Computed lattice parameter c and density of states near the Fermi level for crystals of the NiAs type

With rVV10 in the unnamed plane-wave code, the lattice parameter c and density of states near the Fermi level were calculated for 7 crystals of the NiAs type, and the table collects the results.

\begin{tabular}{lrr}
\hline
crystal & c (Å) & DOS within 0.2 eV of the Fermi level (states/eV per atom) \\
\hline
SnS & 7.3256 & 0.115 \\
GeSe & 7.0196 & 0.109 \\
GeS & 6.7828 & 0.081 \\
CuBi & 5.2165 & 0.429 \\
CuSn & 5.1140 & 0.341 \\
AlCu & 5.1029 & 0.395 \\
TiCu & 4.7776 & 1.618 \\
\hline
\end{tabular}

No crystal in the table exceeds the density of states near the Fermi level of TiCu (1.618 states/eV per atom), and none falls below that of GeS (0.081 states/eV per atom). The lattice parameter c and the density of states near the Fermi level tend to move in opposite directions across the table. A counterexample is SnS, whose lattice parameter c of 7.3256 Å is larger than the 6.7828 Å of GeS, while its density of states near the Fermi level, 0.115 states/eV per atom, is higher than the 0.081 states/eV per atom found for GeS. For the 4 crystals that contain copper, the density of states near the Fermi level averages 0.696 states/eV per atom. The remaining crystals average 0.102 states/eV per atom.